Results for magnesium vacancies: maximum shift of a host atom, defect formation energy, outward shift of the neighbours and maximum gap near the Fermi level

The table lists the maximum shift of a host atom, defect formation energy, outward shift of the neighbours and maximum gap near the Fermi level of 15 magnesium vacancies, calculated with PBEsol in VASP.

```
crystal      crystal structure                                                defect  max. shift of a host atom (Å)  defect formation energy (eV)  mean outward shift of neighbours (Å)  max. gap near the Fermi level (eV)
MgCdF4                  P4/mmm                          Mg vacancy, cell of 23 atoms                            0.3                         11.29                                 0.262                                4.14
MgZnO2                      Cm            Mg vacancy (site 1 of 3), cell of 35 atoms                            0.3                          8.44                                 0.238                                1.89
Mg3CdF8                   P2/m            Mg vacancy (site 2 of 2), cell of 23 atoms                            0.4                         12.94                                 0.213                                4.80
Mg4ZrTiO8                 C2/m            Mg vacancy (6-fold site), cell of 27 atoms                            0.3                          8.44                                 0.200                                2.12
MgSiN2                   I-42d                          Mg vacancy, cell of 31 atoms                            0.2                          5.95                                 0.163                                2.53
MgCdCl4                      –                   Mg vacancy, sheet, cell of 23 atoms                            0.2                          8.07                                 0.152                                4.33
Mg6ZnO7                   C2/m            Mg vacancy (site 3 of 3), cell of 41 atoms                            0.2                          7.81                                 0.141                                3.68
Mg2SiGeN4                  I-4            Mg vacancy (site 2 of 2), cell of 39 atoms                            0.1                          6.54                                 0.136                                2.70
Mg4ZnO5                   R-3m            Mg vacancy (site 1 of 2), cell of 39 atoms                            0.2                          7.86                                 0.129                                3.28
Mg5ZnO6                   C2/m            Mg vacancy (site 3 of 3), cell of 23 atoms                            0.1                          8.35                                 0.106                                3.74
Mg5ZnCdSe7                Imm2            Mg vacancy (site 3 of 5), cell of 27 atoms                            0.3                          4.13                                 0.050                                0.73
Mg2FeH6                  Fm-3m                          Mg vacancy, cell of 35 atoms                            0.1                          4.51                                −0.021                                1.49
MgZnTe2                   P3m1                          Mg vacancy, cell of 35 atoms                            0.3                          3.38                                −0.301                                1.19
MgCd3Te2Se2                 Pm                          Mg vacancy, cell of 31 atoms                            0.5                          3.46                                −0.343                                0.46
Mg3Te2Se                 I-4m2  Mg vacancy (next to 2 Se and 2 Te), cell of 29 atoms                            0.8                          4.09                                −0.346                                0.95
```

The outward shift of the neighbours and the defect formation energy tend to rise together: where the outward shift of the neighbours is larger, the defect formation energy is usually higher. The tendency does not hold for the Mg vacancy in MgSiN2 and the Mg vacancy in Mg5ZnO6. With an outward shift of the neighbours of 0.163 Å against 0.106 Å, the Mg vacancy in MgSiN2 still has a defect formation energy of 5.95 eV, which is lower than the 8.35 eV of the Mg vacancy in Mg5ZnO6. The mean outward shift of the neighbours is −0.330 Å for the 3 crystals that contain tellurium and 0.147 Å for all others. The defects are neutral, and their energies are for atoms exchanged with the pure elements.